Calculated density and volume per atom of crystals of four elements

Given: the density and volume per atom of 12 crystals of four elements, as calculated with PET-OMAD-S in UPET.

| crystal | structure | density (g/cm³) | volume per atom (Å³) |
|---|---|---|---|
| Ta4InTe4Se4 | F-43m | 8.32 | 25.575 |
| Hf2WSiO8 | Pm | 8.83 | 10.925 |
| TiZn2Ni2Au | P4mm | 10.35 | 13.177 |
| ZnCd3Te2Se2 | Cmm2 | 5.74 | 29.516 |
| Si3GeSnC3 | Pmm2 | 4.76 | 13.588 |
| ScCu2PS2 | I4/mmm | 4.17 | 17.731 |
| Zr2HfCN2 | C2 | 9.28 | 11.952 |
| MgReBiSb | I4/mmm | 10.25 | 21.920 |
| AlIn7Sb5P3 | P3m1 | 5.27 | 30.194 |
| GePbSeS | Pmn2_1 | 6.74 | 24.073 |
| Cu2ZnSnS4 | I-42m | 4.70 | 19.392 |
| B5As2PN2 | R3m | 4.35 | 10.026 |

In this table, volume per atom and density show no clear relation. Divide the mean atomic mass (u) by the volume per atom (Å³) and multiply by 1.6605. The result is the density in g/cm³. For the 3 crystals that contain selenium, the mean volume per atom is 26.388 Å³. For the rest it is 16.545 Å³.